The values in this table are density and volume per atom for 9 crystals of two elements, calculated in VASP 6.6.1 at the PBE level. The mean atomic mass column comes from the chemical formula alone, not from the calculations.

| crystal | mean atomic mass (u) | density (g/cm³) | volume per atom (Å³) |
|---|---|---|---|
| ScIn4 (P-43m) | 101 | 5.2 | 31.9 |
| InAs2 (P6_3/mmc) | 88 | 5.7 | 25.8 |
| YGe6 (Fm-3m) | 75 | 5.8 | 21.4 |
| Cs2Si3 (P-3m1) | 70 | 3.3 | 35.7 |
| Sb3S5 (P4mm) | 66 | 3.4 | 31.6 |
| Sr3O2 (R-3c) | 59 | 4.3 | 22.6 |
| Sc4Br (P6/mmm) | 52 | 2.5 | 35.0 |
| PtB5 (P-62m) | 42 | 7.8 | 8.8 |
| InF7 (Fm-3m) | 31 | 5.1 | 10.1 |

The highest density in the table belongs to PtB5 (7.8 g/cm³), and the lowest to Sc4Br (2.5 g/cm³). On the whole, the density goes down as the volume per atom goes up: where the volume per atom is larger, the density is usually lower. ScIn4 and Sr3O2 are a case where the trend breaks. Although ScIn4 has the larger volume per atom, at 31.9 Å³ versus 22.6 Å³, its density is higher, at 5.2 g/cm³ versus 4.3 g/cm³. ScIn4 is the denser crystal even though each of its atoms occupies more space than in Sr3O2. Its atoms are simply heavier, at 101 u on average against 59 u. Because density is mean atomic mass over volume per atom, this is enough to put ScIn4 ahead.